The table below lists the maximum gap near the Fermi level and substitution energy of 14 point defects in crystals that contain oxygen, all calculated with PBE+D3(BJ) in VASP 6.6.1.

```
crystal    crystal structure                                                                defect  max. gap near the Fermi level (eV)  substitution energy (eV)
AgIO4                  I-42m                                             S-doped, cell of 24 atoms                                2.02                     −4.25
VAsO5                 Pmn2_1                                             P-doped, cell of 28 atoms                                1.47                     −2.81
Ti2CO2                 I-4m2                                             N-doped, cell of 25 atoms                                1.05                     −2.73
CdH2O2                 P-3m1   F-doped, −1.6% biaxial strain in the (0001) plane, cell of 30 atoms                                1.59                     −0.03
Bi2SO5                  Aem2                                            Sn-doped, cell of 32 atoms                                1.42                      0.70
Ge2CO2                 I-4m2    F-doped, −0.5% biaxial strain in the (001) plane, cell of 25 atoms                                1.16                      0.71
ZnSn3O4                 Pmm2                                            Cl-doped, cell of 32 atoms                                0.26                      1.83
ZrSnO4                 P-3m1                                            Cl-doped, cell of 24 atoms                                1.90                      2.06
HgO                   P3_221  N-doped, −0.75% biaxial strain in the (0001) plane, cell of 24 atoms                                0.47                      3.60
SbOF                    Pnma                                             S-doped, cell of 24 atoms                                2.61                      4.35
MgAl2SiO6              P-3m1                                            In-doped, cell of 40 atoms                                2.84                      4.55
LiHO                  P4/nmm     Pd-doped, −1% biaxial strain in the (001) plane, cell of 24 atoms                                0.89                      5.19
HfO2               CdI2 type                                            As-doped, cell of 27 atoms                                1.79                      6.49
MgZnH4O4                C2/m                                            Sb-doped, cell of 40 atoms                                1.78                      6.83
```

Of all the crystals here, Sb-doped MgZnH4O4 has the highest substitution energy (6.83 eV), while S-doped AgIO4 has the lowest (−4.25 eV). For this set of crystals, the substitution energy neither rises nor falls in any recognisable way with the maximum gap near the Fermi level.